## Band gap, ionisation energy and electron affinity results for films that contain arsenic

All values in this table were calculated with PW91, using SIESTA. It covers the band gap, ionisation energy and electron affinity of 14 films that contain arsenic. The geometries used were taken from prior relaxations with PBE.

| crystal | crystal structure | film | band gap (eV) | ionisation energy (eV) | electron affinity (eV) |
|---|---|---|---|---|---|
| AlGaAsN(11-20) | P3m1 | 3.6 Å | 2.320 | 5.38 | 3.1 |
| Al3Ga2Sb3As2(010) | Cm | 8.5 Å | 0.961 | 4.81 | 3.8 |
| Al5Ga5In5Sb6As9(010) | – | 10 Å, Sb at the surface | 0.350 | 4.28 | 3.9 |
| InAs(110) | zinc blende | 10.9 Å | 0.660 | 4.81 | 4.2 |
| CaZn2As2(10-11) | P-3m1 | 12.9 Å | 0.934 | 4.67 | 3.7 |
| Ga3AsP2(110) | – | 12 Å, As at the surface | 1.122 | 4.97 | 3.8 |
| Al2BAs3(11-20) | P3m1 | 5.8 Å | 0.206 | 4.47 | 4.3 |
| Al3GaInAs5(11-20) | R3m | 6.2 Å | 0.433 | 5.18 | 4.7 |
| TiTl2As2S6(10-10) | P-3 | 5.7 Å | 0.916 | 4.82 | 3.9 |
| Hf3As2S3(10-10) | P-62m | 6.2 Å | 0.151 | 3.40 | 3.2 |
| Al5Ga5In5As9P6(010) | – | 10 Å, P at the surface | 0.864 | 4.99 | 4.1 |
| AlGa2As3(010) | Imm2 | 12.2 Å | 1.042 | 5.03 | 4.0 |
| AlGaInAs3(010) | – | 10 Å, As at the surface | 0.875 | 4.91 | 4.0 |
| AlInSbAs(11-20) | R3m | 4.4 Å | 1.593 | 5.10 | 3.5 |

As a rule, where the band gap was larger, the ionisation energy was higher too. Al3Ga2Sb3As2(010) and Al3GaInAs5(11-20) went against this trend. Al3Ga2Sb3As2(010) had the larger band gap of the two (0.961 eV against 0.433 eV), yet its ionisation energy was lower: 4.81 eV against 5.18 eV. Comparing CaZn2As2(10-11) with Al5Ga5In5As9P6(010) gave one more exception. For CaZn2As2(10-11), the band gap was larger (0.934 eV as opposed to 0.864 eV), whereas the ionisation energy was lower (4.67 eV as opposed to 4.99 eV).